Below are band gaps for 14 crystals that contain indium. They come from calculations with r2SCAN, carried out in VASP 6.6.1. All structures had first been relaxed using LDA. The mean atomic mass is not a calculated result. It follows directly from the formula.

| crystal | structure | band gap (eV) | mean atomic mass (u) |
|---|---|---|---|
| In3Rh | P4_2/mnm | 0.00 | 111.8 |
| In4As3N | Pmm2 | 0.00 | 87.3 |
| In2Pd8Se | P4/mmm | 0.00 | 105.5 |
| ZrInIr4 | F-43m | 0.00 | 162.5 |
| InCoNiCu | F-43m | 0.00 | 74.0 |
| InAu3Se2 | Pmmm | 0.00 | 143.9 |
| GaIn5N6 | P31m | 0.42 | 60.7 |
| GaIn2As3 | Imm2 | 0.43 | 87.4 |
| AlGaIn2As4 | R3m | 0.49 | 78.3 |
| Sc5InN6 | P-3m1 | 0.67 | 35.3 |
| Ga2InN3 | P3m1 | 0.93 | 49.4 |
| InAlN2 | R-3m | 2.72 | 42.5 |
| AlInO3 | R3c | 3.28 | 38.0 |
| LaScAlInO6 | R3 | 3.60 | 42.2 |

- Taking the 4 crystals that contain aluminium separately, their mean band gap comes to 2.52 eV, while the others average 0.24 eV.
- There is a tendency for the band gap to go down as the mean atomic mass goes up, with some exceptions.
- The tendency does not hold for GaIn2As3 and InCoNiCu. Although GaIn2As3 has the higher mean atomic mass, 87.4 u compared with 74.0 u, its band gap of 0.43 eV is larger than the 0.00 eV of InCoNiCu.
- Comparing AlGaIn2As4 with GaIn5N6 gives one more exception. The band gap of AlGaIn2As4 is larger than that of GaIn5N6 (0.49 eV and 0.42 eV), even though AlGaIn2As4 has the higher mean atomic mass (78.3 u and 60.7 u).